## Densities of states near the Fermi level of crystals of space group Cmmm

The values in this table are calculated densities of states near the Fermi level for 10 crystals of space group Cmmm, obtained with WC as implemented in Quantum ESPRESSO. All calculations use crystal structures relaxed previously with PBE. Unlike the other columns, the mean atomic mass follows directly from each formula.

| crystal | mean atomic mass (u) | DOS within 0.2 eV of the Fermi level (states/eV per atom) |
|---|---|---|
| YFe2ReSi2 | 73.8 | 0.83 |
| Ag3Au | 130.1 | 0.27 |
| TiTaSi2 | 71.2 | 0.54 |
| TiSi | 38.0 | 0.57 |
| Zr3NbN4 | 52.8 | 0.39 |
| Mn2Ni2N | 48.3 | 0.72 |
| YRu2ReSi2 | 88.9 | 0.82 |
| CuGe3Te4 | 99.0 | 0.42 |
| TaVSe4 | 91.3 | 0.71 |
| YRh2ReSi2 | 89.5 | 0.69 |

YFe2ReSi2 has the highest density of states near the Fermi level, 0.83 states/eV per atom, while Ag3Au has the lowest, 0.27 states/eV per atom. No clear connection between the density of states near the Fermi level and the mean atomic mass appears in these data. Averaged over the 3 crystals that contain yttrium, the density of states near the Fermi level is 0.78 states/eV per atom. For the rest it is 0.52 states/eV per atom.